Crystals that contain chlorine: maximum atomic spin moment and band gap

The numbers below are calculated, not measured: maximum atomic spin moment and band gap for 10 crystals that contain chlorine, obtained with r2SCAN in GPAW 26.7.0.

```json
[
  {"crystal": "MnH4Cl2O2", "structure": "C2/m", "max. spin moment of an atom (μB)": 4.5, "band gap (eV)": 2.948},
  {"crystal": "CaFeClO2", "structure": "C2/m", "max. spin moment of an atom (μB)": 4.0, "band gap (eV)": 0.875},
  {"crystal": "Mn4AsC2Cl", "structure": "P-6m2", "max. spin moment of an atom (μB)": 3.2, "band gap (eV)": 0.000},
  {"crystal": "CoH4Cl2O2", "structure": "C2/m", "max. spin moment of an atom (μB)": 2.6, "band gap (eV)": 1.607},
  {"crystal": "CsCoCl3", "structure": "P6_3/mmc", "max. spin moment of an atom (μB)": 2.6, "band gap (eV)": 0.670},
  {"crystal": "Fe4AsC2Cl", "structure": "P-6m2", "max. spin moment of an atom (μB)": 2.4, "band gap (eV)": 0.000},
  {"crystal": "Cs2NaVCl6", "structure": "Fm-3m", "max. spin moment of an atom (μB)": 1.9, "band gap (eV)": 0.000},
  {"crystal": "HfTiCl6", "structure": "Fm-3m", "max. spin moment of an atom (μB)": 1.3, "band gap (eV)": 0.000},
  {"crystal": "Cs2TiPCl", "structure": "P-6m2", "max. spin moment of an atom (μB)": 1.2, "band gap (eV)": 0.000},
  {"crystal": "K3NaCuCl6", "structure": "R-3m", "max. spin moment of an atom (μB)": 0.6, "band gap (eV)": 0.000}
]
```

Of all the entries, K3NaCuCl6 has the smallest maximum atomic spin moment (0.6 μB), while MnH4Cl2O2 has the largest (4.5 μB). As a rough rule, crystals with a larger band gap here also tend to have a larger maximum atomic spin moment, though not in every case. Compare CoH4Cl2O2 with Mn4AsC2Cl. Although CoH4Cl2O2 has the larger band gap, 1.607 eV against 0.000 eV, its maximum atomic spin moment of 2.6 μB is smaller than that of Mn4AsC2Cl, 3.2 μB. Averaged over the 3 crystals that contain oxygen, the maximum atomic spin moment comes to 3.7 μB, compared with 1.9 μB for the remaining ones.

Bear in mind that some of these crystals exist only on paper, and calculations of this kind cannot tell whether all of them can be made.